Here are 15 crystals that contain niobium with their Young's modulus, transverse speed of sound and Poisson's ratio. Every value comes from a PBEsol calculation in Quantum ESPRESSO 7.5.

| crystal | structure | Young's modulus (GPa) | transverse speed of sound (km/s) | Poisson's ratio |
|---|---|---|---|---|
| K2TaNbO6 | P4/mmm | 307.81 | 4.603 | 0.239 |
| ScNbO4 | Cmmm | 240.63 | 4.415 | 0.298 |
| Ta3NbC4 | Cmmm | 554.69 | 4.175 | 0.228 |
| NbP | NiAs type | 289.54 | 4.165 | 0.258 |
| NbAlO4 | P2_1/c | 246.66 | 4.130 | 0.338 |
| NbAs | WC type | 265.73 | 3.625 | 0.247 |
| Li2NbBiO6 | R-3 | 191.89 | 3.553 | 0.247 |
| LaNbGe2O8 | I-4m2 | 166.67 | 3.350 | 0.342 |
| NbSe | NiAs type | 215.01 | 3.185 | 0.282 |
| NbFeSb | half-Heusler | 226.42 | 3.151 | 0.295 |
| Nb3Ir | Pm-3n | 282.07 | 3.038 | 0.304 |
| NbVFe2Sb2 | P-4m2 | 184.97 | 2.872 | 0.329 |
| NbRhPb | half-Heusler | 147.66 | 2.218 | 0.346 |
| LiNbO3 | Cmcm | 44.64 | 2.125 | 0.398 |
| Ti3NbH8 | Pm-3m | 27.33 | 1.402 | 0.472 |

Poisson's ratio and Young's modulus roughly move against each other: where the Poisson's ratio is higher, the Young's modulus is mostly lower. The trend fails for Nb3Ir and Li2NbBiO6. Nb3Ir leads in Poisson's ratio, 0.304 to 0.247, and yet its Young's modulus of 282.07 GPa is higher than the 191.89 GPa of Li2NbBiO6. Ti3NbH8 has the highest Poisson's ratio in the table, 0.472, while Ta3NbC4 has the lowest, 0.228.